# Change in volume per atom, density of states near the Fermi level and substitution energy of point defects in crystals that contain aluminium from calculation

Here I collect 16 point defects in crystals that contain aluminium and give their change in volume per atom, density of states near the Fermi level and substitution energy, each calculated with r2SCAN+SOC using the unnamed code.

| crystal | crystal structure | defect | change in volume (%) | DOS within 0.4 eV of the Fermi level (states/eV per atom) | substitution energy (eV) |
|---|---|---|---|---|---|
| TaAl3 | I4/mmm | Nb-doped, cell of 36 atoms | 0.09 | 0.16 | -0.5 |
| YAl2 | cubic Laves | Zr-doped, cell of 24 atoms | -1.76 | 0.44 | 0.2 |
| Nb4Al3 | P6/mmm | Zn-doped, cell of 28 atoms | -0.35 | 0.73 | 0.2 |
| TiTaAl2 | P4/mmm | Zn-doped, cell of 32 atoms | -0.26 | 0.57 | 0.5 |
| MnAl12 | Im-3 | In-doped, cell of 26 atoms | 1.99 | 0.29 | 0.7 |
| AlPd | P2_13 | Zn-doped, cell of 32 atoms | 0.01 | 0.29 | 1.0 |
| AlCo2Si2 | P-3m1 | Ge-doped, cell of 45 atoms | 0.09 | 0.30 | 1.0 |
| TiAlCu2 | Heusler | Sn-doped, cell of 32 atoms | 1.55 | 0.44 | 1.0 |
| Ba3Al3Ga2 | P6_3/mmc | Cu-doped, cell of 32 atoms | -0.38 | 0.41 | 1.0 |
| Al3Cu2 | P-3m1 | Si-doped, cell of 30 atoms | -0.27 | 0.24 | 1.1 |
| Sc2AlSi2 | P4/mbm | Tl-doped, cell of 30 atoms | 1.49 | 0.36 | 1.3 |
| AlPt | P2_13 | Ag-doped, cell of 32 atoms | 0.63 | 0.11 | 1.7 |
| Al3Ni2 | P-3m1 | Pb-doped, cell of 30 atoms | 2.32 | 0.26 | 1.8 |
| Al | fcc | Bi-doped, cell of 36 atoms | 3.33 | 0.37 | 2.2 |
| AlCo | CsCl type | In-doped, cell of 32 atoms | 2.10 | 0.48 | 2.3 |
| AlRu | CsCl type | Bi-doped, cell of 32 atoms | 2.36 | 0.69 | 3.2 |

The change in volume per atom ranges from -1.76 % for Zr-doped YAl2 to 3.33 % for Bi-doped Al. As a tendency, the change in volume per atom and the substitution energy rise together in this table. The tendency does not hold for Nb-doped TaAl3 and Cu-doped Ba3Al3Ga2. The change in volume per atom of Nb-doped TaAl3 is 0.09 % and that of Cu-doped Ba3Al3Ga2 is -0.38 %, but the substitution energy of Nb-doped TaAl3, -0.5 eV, is lower than the 1.0 eV of Cu-doped Ba3Al3Ga2.

For these neutral defects, the energies refer to atoms exchanged with the pure elements.